This table holds calculated degree of spin polarisation near the Fermi level, maximum atomic spin moment and density of states near the Fermi level for 10 crystals of space group P4mm. The method was r2SCAN, run in VASP.

```
crystal,degree of spin polarisation (%),max. spin moment of an atom (μB),DOS within 0.2 eV of the Fermi level (states/eV per atom)
CeCu2BiSe2O2,96.88,0.93,0.702
Fe3NiPdPt,74.21,3.33,0.953
Fe3CoNiPt,70.84,3.19,0.917
FeNi4Pd2Pt,67.99,3.25,0.960
FeCoNi2,63.61,2.90,0.687
FeCoNiPt,51.82,3.21,0.544
TiTaCoRu,47.76,1.64,0.488
Ba2VPN4,39.85,1.02,0.189
Mn2AlGaSn2,34.21,3.46,0.502
Mn2AlGaPb2,31.56,3.72,0.416
```

FeNi4Pd2Pt has the highest density of states near the Fermi level in the table, at 0.960 states/eV per atom. Ba2VPN4 has the lowest density of states near the Fermi level, at 0.189 states/eV per atom. Compare the degree of spin polarisation near the Fermi level with the density of states near the Fermi level. In most cases the crystal whose degree of spin polarisation near the Fermi level is higher also has the higher density of states near the Fermi level. CeCu2BiSe2O2 is an exception. Its degree of spin polarisation near the Fermi level is higher than that of FeNi4Pd2Pt (96.88 % against 67.99 %). Yet its density of states near the Fermi level is lower: 0.702 states/eV per atom against 0.960 states/eV per atom. For the 5 crystals that contain iron, the density of states near the Fermi level averages 0.812 states/eV per atom. For all the others it averages 0.459 states/eV per atom.